Calculated formation energy and lattice parameter a of crystals of space group P6/mmm that contain silicon

Calculated values of formation energy and lattice parameter a for 6 crystals of space group P6/mmm that contain silicon follow. Method: PET-OMAD-S. Program: UPET. The formula, not the calculation, gives the mean atomic mass.

```
crystal     mean atomic mass (u)  formation energy (eV/atom)  a (Å)
BaLaSi4                     64.8                      -0.509  4.137
WSi2                        80.0                       0.253  4.312
BaLaAl2Si2                  64.4                      -0.373  4.342
LaZn3Si2                    65.2                      -0.209  5.527
BaScIr6Si4                 120.7                      -0.721  5.563
LaIn3Si2                    89.9                       0.022  6.088
```

LaIn3Si2 has the largest lattice parameter a in the table (6.088 Å), BaLaSi4 the smallest lattice parameter a (4.137 Å). A larger lattice parameter a tends to go with a higher mean atomic mass. The tendency fails for BaLaAl2Si2 compared with BaLaSi4: lattice parameter a 4.342 Å against 4.137 Å, yet mean atomic mass 64.4 u against 64.8 u, so its mean atomic mass is lower despite its larger lattice parameter a. The lattice parameter a of LaZn3Si2 (5.527 Å) nearly matches that of BaScIr6Si4 (5.563 Å), while the mean atomic mass differs clearly, 65.2 u against 120.7 u.